The maximum atomic spin moment and gap between filled and empty levels of point defects in crystals that contain oxygen from calculation

The following table reports calculated values of the maximum atomic spin moment and gap between filled and empty levels for 8 point defects in crystals that contain oxygen, obtained at the HSE06+D3(BJ)-ATM level in the unnamed plane-wave code. Structural relaxation preceded the calculations and was performed with r2SCAN.

| crystal | crystal structure | defect | max. spin moment of an atom (μB) | gap between filled and empty levels (eV) |
|---|---|---|---|---|
| YScSiO5 | C2 | Y interstitial, cell of 33 atoms | 0.428 | 0.86 |
| MgZnGe4O10 | Amm2 | Zn-on-Ge antisite (site 2 of 2), cell of 48 atoms | 0.388 | 0.25 |
| YNbO4 | C2/c | Y vacancy, cell of 23 atoms | 0.644 | 1.35 |
| YAlO3 | Pnma | Al vacancy, cell of 39 atoms | 0.557 | 0.33 |
| Ba2CaMoO6 | I4/m | La-doped, cell of 30 atoms | 0.480 | 0.44 |
| MgZn5O6 | Cm | Ag-doped, cell of 36 atoms | 0.358 | 0.72 |
| K6Si2O7 | P2_1/c | K vacancy (site 1 of 3), cell of 29 atoms | 0.130 | 0.00 |
| MgZnO2 | P3m1 | Zn vacancy (site 1 of 3), cell of 47 atoms | 0.223 | 0.00 |

For the 3 crystals that contain yttrium, the mean gap between filled and empty levels comes to 0.85 eV, and for the remaining crystals to 0.28 eV. Taken together, the entries show the gap between filled and empty levels growing with the maximum atomic spin moment in most cases, so that a larger maximum atomic spin moment mostly goes with a larger gap between filled and empty levels. A counterexample is provided by the Al vacancy in YAlO3, whose maximum atomic spin moment is larger than that of the Y interstitial in YScSiO5 (0.557 μB against 0.428 μB) while its gap between filled and empty levels is smaller (0.33 eV against 0.86 eV).